# Calculated work function and density of states near the Fermi level of films with (001) faces

The values in the table below are the work function and density of states near the Fermi level of 12 films with (001) faces, calculated with PBE using SIESTA.

```
crystal         crystal structure                     film  work function (eV)  DOS within 0.2 eV of the Fermi level (states/eV per atom)
W(001)                        bcc                   14.3 Å                3.56                                                      0.810
Fe(001)                     Fd-3m                    6.1 Å                3.57                                                      0.944
Mn2Ru3(001)                  Immm                   19.9 Å                3.98                                                      1.226
Ga(001)                      Cmce                    4.6 Å                4.08                                                      0.460
Ta3Si4Ge2(001)                 C2                    6.7 Å                4.09                                                      0.793
WGe(001)                    P2_13                    7.5 Å                4.12                                                      0.519
ScP(001)                        –  11 Å, Sc at the surface                4.14                                                      0.136
Co(001)                       fcc                   19.4 Å                4.31                                                      1.163
CoCu2(001)                 I4/mmm                   11.0 Å                4.47                                                      0.885
CoNi2Si6(001)                Immm                   22.9 Å                4.69                                                      0.184
Rh(001)                       fcc                    5.7 Å                4.71                                                      1.600
Pt2Ir(001)                   Immm                   12.5 Å                5.18                                                      1.852
```

In this set of crystals, knowing the density of states near the Fermi level tells you little about the work function. The largest work function belongs to Pt2Ir(001) and the smallest work function belongs to W(001), with values of 5.18 eV and 3.56 eV.